Below are 8 crystals that contain sodium. Their elastic constant C13 and band gap were calculated with PBE. The program was Quantum ESPRESSO. Keep in mind that some of these crystals exist only on paper. The calculations do not show which of them can be made.

| crystal | C13 (GPa) | band gap (eV) |
|---|---|---|
| NaLaAsI (P4/mmm) | 10.78 | 0.243 |
| NaLaPI (P4/mmm) | 11.04 | 0.310 |
| NaLiSc2Se4 (P4/mmm) | 24.91 | 0.000 |
| NaNbSe2 (P6_3/mmc) | 32.15 | 0.479 |
| NaNbS2 (P6_3/mmc) | 36.94 | 0.605 |
| NaLiNb2O4 (P-3m1) | 43.97 | 1.536 |
| NaNbO2 (P6_3/mmc) | 49.38 | 1.396 |
| NaLaO2 (I4_1/amd) | 61.85 | 3.141 |

- Crystals with a larger band gap mostly have a higher elastic constant C13 as well.
- Compare NaLaAsI with NaLiSc2Se4. NaLaAsI has a band gap of 0.243 eV, NaLiSc2Se4 one of 0.000 eV. Still, NaLaAsI has a lower elastic constant C13, with 10.78 GPa against 24.91 GPa.
- Averaged over the 3 crystals that contain oxygen, the elastic constant C13 is 51.73 GPa. Averaged over the others, it is 23.16 GPa.